# Table of surface energy and work function for films with (11-20) faces

For 16 films with (11-20) faces, the surface energy and work function were calculated with PBE in CP2K 2026.2. The results follow.

| crystal | crystal structure | film | surface energy (J/m²) | work function (eV) |
|---|---|---|---|---|
| Ru(11-20) | hcp | 8.2 Å | 3.45 | 4.512 |
| HfTiC2(11-20) | R-3m | 6.4 Å | 3.43 | 3.319 |
| Rh2Ir(11-20) | CdI2 type | 4.1 Å | 2.60 | 4.388 |
| WC(11-20) | wurtzite | 9.4 Å | 2.07 | 4.643 |
| TiAl(11-20) | WC type | 10.1 Å | 1.47 | 3.490 |
| MgHf(11-20) | WC type | 4.6 Å | 1.27 | 3.464 |
| VNiF(11-20) | R3m | 5.2 Å | 1.20 | 4.296 |
| Sc2In(11-20) | P6_3/mmc | 5.1 Å | 1.10 | 3.583 |
| Al(11-20) | hcp | 10.0 Å | 0.99 | 4.237 |
| Ag3Au(11-20) | R-3m | 4.4 Å | 0.95 | 4.559 |
| Ti2GaAs3(11-20) | P-6m2 | 7.2 Å | 0.73 | 4.782 |
| Mg3SeO2(11-20) | P-3m1 | 8.3 Å | 0.58 | 4.098 |
| SrGe2(11-20) | CdI2 type | 10.5 Å | 0.58 | 3.562 |
| NaSn2As2(11-20) | R-3m | 4.1 Å | 0.49 | 4.172 |
| CrCuS2(11-20) | R3m | 3.5 Å | 0.42 | 4.923 |
| TlBi2(11-20) | P6/mmm | 14.4 Å | 0.20 | 3.893 |

Within this set, the surface energy does not follow the work function in any recognizable way. Of all entries, CrCuS2(11-20) has the largest work function, at 4.923 eV. HfTiC2(11-20) has the smallest, at 3.319 eV. The work function hardly separates Ru(11-20) (4.512 eV) from Ag3Au(11-20) (4.559 eV). Their surface energies, 3.45 J/m² and 0.95 J/m², differ distinctly.